# Crystals that contain iridium: elastic constant C12, minimum optical phonon frequency, elastic constant C33 and transverse speed of sound

Listed here are 9 crystals that contain iridium with their elastic constant C12, minimum optical phonon frequency, elastic constant C33 and transverse speed of sound. I obtained every value from PET-OMat-S calculations run in UPET 0.3.1.

| crystal | C12 (GPa) | min. optical phonon at Γ (cm⁻¹) | C33 (GPa) | transverse speed of sound (km/s) |
|---|---|---|---|---|
| Al4NiIrRu2 (R-3m) | 118 | 143 | 362.6 | 3.6 |
| AlGaIrRu (P4mm) | 139 | 104 | 351.0 | 3.0 |
| CoNiIrSi6 (I4mm) | 98 | 102 | 212.3 | 2.7 |
| IrRu3Ge4 (R3) | 120 | 99 | 282.2 | 2.2 |
| Ni2PtIrSi2 (P3m1) | 169 | 98 | 162.0 | 2.1 |
| FeNi2Ir (P-3m1) | 162 | 82 | 355.0 | 2.7 |
| Ir3Ru4 (R-3m) | 184 | 64 | 652.4 | 3.5 |
| HfIrSi (P-62m) | 135 | 60 | 288.4 | 2.7 |
| Ni2CuIr3 (P3m1) | 175 | 46 | 370.4 | 2.5 |

I find the largest value of minimum optical phonon frequency for Al4NiIrRu2, 143 cm⁻¹, and the smallest for Ni2CuIr3, 46 cm⁻¹. Crystals with a higher minimum optical phonon frequency mostly have a lower elastic constant C12. Ni2PtIrSi2 goes against this. Its minimum optical phonon frequency is higher than that of HfIrSi (98 cm⁻¹ against 60 cm⁻¹), yet its elastic constant C12 is higher (169 GPa against 135 GPa). With minimum optical phonon frequency values of 104 cm⁻¹ and 102 cm⁻¹, AlGaIrRu and CoNiIrSi6 are almost equal in this respect, yet their elastic constant C12 differs clearly: 139 GPa against 98 GPa.